Calculated maximum atomic spin moment, density of states near the Fermi level and degree of spin polarisation near the Fermi level of crystals of three elements

Listed below are the maximum atomic spin moment, density of states near the Fermi level and degree of spin polarisation near the Fermi level of 16 crystals of three elements, as calculated with SCAN in VASP.

| crystal | structure | max. spin moment of an atom (μB) | DOS within 0.2 eV of the Fermi level (states/eV per atom) | degree of spin polarisation (%) |
|---|---|---|---|---|
| Al2CoNi | Heusler | 1.2 | 0.22 | 36.94 |
| NiCuRh | I4mm | 0.9 | 0.87 | 53.25 |
| Fe3CoB4 | Imm2 | 2.0 | 0.38 | 41.92 |
| FeCo2Pt | C2/m | 3.1 | 0.66 | 52.71 |
| Cr4CN3 | Pm-3m | 2.8 | 0.40 | 77.82 |
| TiCo4W | F-43m | 1.5 | 0.76 | 10.83 |
| FeCo2Ni | C2/m | 2.9 | 0.67 | 59.36 |
| LaCrGe3 | P6_3/mmc | 2.2 | 0.40 | 19.70 |
| Cr3GaP | Pm-3m | 2.9 | 0.67 | 44.58 |
| CoNi6Pt | R-3m | 2.1 | 0.95 | 68.77 |
| Co2AgSn | F-43m | 1.9 | 1.03 | 74.73 |
| Co2NiCu | I4/mmm | 1.9 | 0.89 | 67.93 |
| VFe2Si | Heusler | 0.7 | 0.75 | 88.46 |
| TiVP2 | Imm2 | 0.6 | 0.53 | 39.93 |
| CoNiCu | I4mm | 1.9 | 0.69 | 60.78 |
| VRh2Sn | I4/mmm | 1.6 | 0.69 | 59.15 |

When the crystals are compared by density of states near the Fermi level, no consistent pattern in the maximum atomic spin moment emerges. The largest maximum atomic spin moment in the table is found for FeCo2Pt (3.1 μB), and the smallest maximum atomic spin moment for TiVP2 (0.6 μB).